For 12 films with (110) faces that contain rhodium, the surface energy, work function and density of states near the Fermi level were calculated with PBEsol in GPAW and are given in the table.

```
crystal       crystal structure    film  surface energy (J/m²)  work function (eV)  DOS within 0.2 eV of the Fermi level (states/eV per atom)
InRh(110)             CsCl type  11.3 Å                  1.244               4.733                                                        0.4
LiAl2Rh(110)            Heusler  10.6 Å                  1.521               4.361                                                        0.4
Al3Rh(110)               P4/mmm   4.0 Å                  1.625               4.505                                                        0.6
Al2CuRh(110)             P4/mmm   4.2 Å                  1.640               4.805                                                        0.6
MnRh2Ge(110)            Heusler   8.5 Å                  1.600               4.771                                                        0.6
YRh(110)              CsCl type  19.1 Å                  1.416               3.635                                                        0.6
Fe2CoRh(110)            Heusler   8.2 Å                  2.342               4.950                                                        0.8
FeRh(110)             CsCl type   6.3 Å                  2.217               4.966                                                        0.9
RhPb(110)             CsCl type   4.7 Å                  0.606               4.532                                                        0.9
MnRh(110)             CsCl type  12.7 Å                  2.275               4.618                                                        1.0
AlCo2Rh(110)               Pmmm   4.2 Å                  1.831               4.906                                                        1.0
PtRh(110)                P4/mmm   9.6 Å                  2.504               5.495                                                        1.9
```

As a tendency, the surface energy increases with the work function. InRh(110) has a larger work function than Al3Rh(110), 4.733 eV against 4.505 eV. Its surface energy is nevertheless lower, 1.244 J/m² against 1.625 J/m². The work function ranges from 3.635 eV for YRh(110) to 5.495 eV for PtRh(110).